## A comparison of crystals that contain titanium by elastic constant C44, elastic constant C13, shear modulus and Fermi velocity

For this report I calculated the elastic constant C44, elastic constant C13, shear modulus and Fermi velocity of 12 crystals that contain titanium with r2SCAN, using the unnamed code, and the results are collected in the table.

| crystal | structure | C44 (GPa) | C13 (GPa) | shear modulus (GPa) | mean Fermi velocity (×10⁵ m/s) |
|---|---|---|---|---|---|
| TiAlPt2 | P4mm | 67 | 123.36 | 52 | 3.49 |
| TiW2 | CdI2 type | 99 | 180.53 | 88 | 3.79 |
| TiIr3 | I4/mmm | 224 | 221.36 | 186 | 4.00 |
| TiAlAg | I4mm | 84 | 91.09 | 63 | 4.18 |
| TiTaGe2 | P4/mmm | 34 | 48.23 | 62 | 4.41 |
| TiIr2W | P4/mmm | 123 | 205.87 | 124 | 4.42 |
| TiTaW2 | P4/mmm | 67 | 189.89 | 65 | 4.92 |
| TiMoN | P3m1 | 102 | 164.23 | 130 | 4.97 |
| TiAl3 | I4/mmm | 105 | 49.96 | 97 | 4.97 |
| TiAlIr2 | P4/mmm | 112 | 174.65 | 120 | 5.49 |
| HfTiAsC | P4/mmm | 81 | 55.01 | 108 | 5.68 |
| TiNbCN | P4/mmm | 177 | 131.57 | 200 | 7.75 |

The elastic constant C44 ranges from 34 GPa for TiTaGe2 to 224 GPa for TiIr3. As far as I can see, the elastic constant C44 tends to be higher where the shear modulus is higher, with some exceptions. For TiMoN and TiAlIr2, the relation is reversed. The shear modulus of TiMoN is higher (130 GPa against 120 GPa), but its elastic constant C44 is lower (102 GPa against 112 GPa). HfTiAsC and TiW2 also do not follow the pattern. With 108 GPa, HfTiAsC has the higher shear modulus of the two (TiW2 has 88 GPa), but its elastic constant C44 is lower: 81 GPa for HfTiAsC and 99 GPa for TiW2. If I only take the 3 crystals that contain iridium, the mean elastic constant C44 is 153 GPa. The other crystals give a mean of 91 GPa.